Films that contain magnesium: surface energy and band gap

Using Quantum ESPRESSO 7.5 with PBE, we calculated the surface energy and band gap for 8 films that contain magnesium. The table shows what came out.

| crystal | crystal structure | film | surface energy (J/m²) | band gap (eV) |
|---|---|---|---|---|
| Mg2MnB6(001) | C2/m | 12.4 Å | 1.74 | 0.0 |
| MgZrN2(10-10) | R-3m | 5.6 Å | 2.81 | 0.0 |
| Li2MgGe2Sn(11-20) | R3m | 9.0 Å | 0.54 | 0.0 |
| CaMg2Bi2(11-20) | P-3m1 | 9.6 Å | 0.51 | 0.6 |
| MgZn2CdO4(010) | Cm | 8.4 Å | 0.86 | 1.3 |
| Mg2ZnO3(010) | C2/m | 13.6 Å | 1.75 | 1.6 |
| MgZn4Se4S(11-20) | R3m | 4.0 Å | 0.25 | 2.4 |
| MgSiN2(110) | I-42d | 9.8 Å | 2.02 | 2.6 |

Of the crystals in the table, MgZrN2(10-10) has the highest surface energy, at 2.81 J/m², and MgZn4Se4S(11-20) has the lowest surface energy, at 0.25 J/m². The band gap does not follow the surface energy in any obvious direction for this set. With surface energies of 1.74 J/m² and 1.75 J/m², Mg2MnB6(001) and Mg2ZnO3(010) are nearly alike in this respect, yet the band gap of Mg2MnB6(001) is 0.0 eV and that of Mg2ZnO3(010) is 1.6 eV.